# Crystals that contain oxygen: minimum direct gaps

The following table collects minimum direct gaps for 8 crystals that contain oxygen. These are calculated values, obtained with BLYP using SIESTA. Before these calculations, the structures had been relaxed with another method, PBE. We should keep in mind that the mean atomic mass is taken from the formula. It is not a calculated result. Not every crystal in this list has necessarily been made, and calculations like these cannot show whether it can be. Some exist only on paper.

| crystal | minimum direct gap (eV) | mean atomic mass (u) |
|---|---|---|
| Cs3As5O9 (P31m) | 3.269 | 54.0 |
| Ba4Zr5PbO15 (Cmmm) | 3.348 | 58.1 |
| NaTa3Zn2O10 (P4/mmm) | 0.615 | 53.5 |
| YAlO3 (R-3c) | 5.142 | 32.8 |
| Y2O3 (Ia-3) | 4.310 | 45.2 |
| Ba4SrZr5O15 (Cmmm) | 3.303 | 53.3 |
| Ba4MgZr5O15 (Cmmm) | 3.108 | 50.8 |
| Li2NbBiO6 (R-3) | 1.440 | 41.2 |

The minimum direct gap of YAlO3, 5.142 eV, is the largest in the table, while that of NaTa3Zn2O10, 0.615 eV, is the smallest. The mean atomic mass and the minimum direct gap seem to vary independently of each other in this table. The mean atomic mass is almost the same for NaTa3Zn2O10 and Ba4SrZr5O15, at 53.5 u and 53.3 u. Their minimum direct gaps, 0.615 eV and 3.303 eV, differ clearly.